Using VASP with PBEsol, I obtained change in volume per atom and distance to the site's neighbours for 16 point defects in crystals that contain cadmium. These are listed in the table.

```
crystal     crystal structure                                                             defect  change in volume (%)  mean distance to neighbours (Å)
Cd2SnTeSe2               P3m1                                          S-doped, cell of 24 atoms                 -0.84                            2.834
Cd2HgTe3                I-4m2                                         Bi-doped, cell of 30 atoms                  0.27                            2.811
MgCdHgTe3                P3m1                                         Sb-doped, cell of 48 atoms                 -0.04                            2.759
Cd5HgTe3S3               P3m1                                         Sb-doped, cell of 36 atoms                 -0.24                            2.739
CdHgTeSe                 P3m1                                         Ga-doped, cell of 36 atoms                 -0.27                            2.595
MgZnCd2O4                  Pm                                                           6.25% As                  4.01                            2.514
Al2CdS4                spinel                                                           12.5% As                  2.44                            2.511
CdHgTeS                    Cm                12.5% Ga, +1.5% biaxial strain in the (11-20) plane                 -0.10                            2.495
Mg3CdO4                P4/mmm  Cl-doped, −1% biaxial strain in the (001) plane, cell of 32 atoms                  9.15                            2.489
Cd3TeSeS                 P3m1                                                            16.7% P                 -2.12                            2.476
CdCu2SnS4               I-42m                                                             25% Mg                  5.25                            2.450
Cd4TeSe3                 Pmm2                                                           6.25% Al                 -0.50                            2.449
CdZnS2                   P3m1                                                           12.5% Au                 -1.07                            2.438
MgCd3O4                 P-43m                                                            16.7% Y                  1.77                            2.149
Zn2CdO3                  P3m1                                                            16.7% N                 -0.58                            1.982
MgZn4CdO6                Pmm2                                         Cu-doped, cell of 24 atoms                 -0.48                            1.971
```

Of all the crystals, Cl-doped Mg3CdO4 has the largest change in volume per atom, at 9.15 %, and Cd3TeSeS with 16.7% P has the smallest, at -2.12 %. Comparing the distance to the site's neighbours with the change in volume per atom, I find no consistent pattern. Averaged over the 8 crystals that contain tellurium, the change in volume per atom is -0.48 %, against 2.56 % for the remaining ones.